Calculated distance to the site's neighbours, change in volume per atom and maximum atomic spin moment for point defects in crystals that contain tellurium

Here I have collected distance to the site's neighbours, change in volume per atom and maximum atomic spin moment for 11 point defects in crystals that contain tellurium. All values were calculated with r2SCAN+rVV10, using the unnamed plane-wave code.

\begin{tabular}{lrrrrr}
\hline
crystal & crystal structure & defect & mean distance to neighbours (Å) & change in volume (\%) & max. spin moment of an atom (μB) \\
\hline
Te6Br2O11 & Cmcm & S-doped, cell of 38 atoms & 3.51 & -0.64 & 0.7 \\
PbTe & rock salt & Nb-doped, cell of 32 atoms & 3.03 & -1.71 & 2.4 \\
GeTe & R3m & 12.5\% Cr & 2.91 & -3.42 & 3.9 \\
GeBi2Te4 & R-3m & Mo-doped, cell of 28 atoms & 2.87 & -1.53 & 2.4 \\
Sb2Te3 & R-3m & Cr-doped, cell of 35 atoms & 2.81 & -1.31 & 3.3 \\
MgTe & wurtzite & Mo-doped, cell of 48 atoms & 2.80 & -0.09 & 3.0 \\
ZnTe & wurtzite & Cr-doped, cell of 36 atoms & 2.69 & 0.41 & 3.8 \\
CdTe & wurtzite & Fe-doped, cell of 36 atoms & 2.65 & -1.18 & 3.4 \\
W4Te3Se5 & Pm & Fe-doped, cell of 24 atoms & 2.55 & 0.05 & 2.7 \\
WMo3Te5S3 & Cm & F-doped, cell of 24 atoms & 2.37 & -0.55 & 0.7 \\
CrIn2TeO8 & Cmmm & N-doped, cell of 24 atoms & 1.63 & 0.40 & 1.8 \\
\hline
\end{tabular}

In most pairs of crystals, the one with the larger distance to the site's neighbours has the smaller change in volume per atom. S-doped Te6Br2O11 and Mo-doped GeBi2Te4 go against this tendency. S-doped Te6Br2O11 has the larger distance to the site's neighbours (3.51 Å against 2.87 Å), yet its change in volume per atom is larger (-0.64 % against -1.53 %). The distance to the site's neighbours hardly separates GeTe with 12.5% Cr (2.91 Å) from Mo-doped GeBi2Te4 (2.87 Å), while the change in volume per atom does: -3.42 % compared with -1.53 %. Cr-doped ZnTe has the largest change in volume per atom here, at 0.41 %, and GeTe with 12.5% Cr the smallest, at -3.42 %.